For 9 point defects in crystals that contain copper, the table gives the outward shift of the neighbours, maximum shift of a host atom and defect formation energy. These are calculated values, obtained with PBEsol in the unnamed code.

| crystal | crystal structure | defect | mean outward shift of neighbours (Å) | max. shift of a host atom (Å) | defect formation energy (eV) |
|---|---|---|---|---|---|
| In2Cu2SeS3 | C2 | S vacancy (site 1 of 2), cell of 31 atoms | 0.09 | 0.636 | 2.0 |
| CdCu2SnO4 | P312 | O vacancy (3-fold site), cell of 23 atoms | -0.13 | 0.538 | 3.4 |
| AlCu3 | P2_1/m | Cu vacancy (next to 5 Al and 7 Cu), cell of 31 atoms | -0.02 | 0.174 | 1.0 |
| AlGaCu2Se4 | I-4 | Cu vacancy (site 2 of 2), cell of 39 atoms | -0.12 | 0.127 | 0.4 |
| Cu2AgAsS4 | I-42m | S-on-As antisite, cell of 40 atoms | 0.02 | 0.088 | 1.8 |
| FeCuSe2 | P-42m | Fe-on-Cu antisite (10-fold site), cell of 32 atoms | -0.01 | 0.082 | -0.2 |
| Ca3Zn2Cu2P4 | P-3m1 | P vacancy (3-fold site), cell of 32 atoms | 0.02 | 0.043 | 4.2 |
| NiCu | P4/mmm | Ni-on-Cu antisite, cell of 32 atoms | -0.01 | 0.018 | 0.0 |
| Ni2Cu7 | P-31m | Ni-on-Cu antisite (next to 6 Cu and 6 Ni), cell of 27 atoms | -0.01 | 0.015 | 0.0 |

The outward shift of the neighbours spans a range from -0.13 Å for the O vacancy in CdCu2SnO4 up to 0.09 Å for the S vacancy in In2Cu2SeS3, which mark the smallest and largest values in the set. The outward shift of the neighbours does not appear to depend in any clear way on the defect formation energy for these crystals. The defects are neutral, and their energies are for atoms exchanged with the pure elements.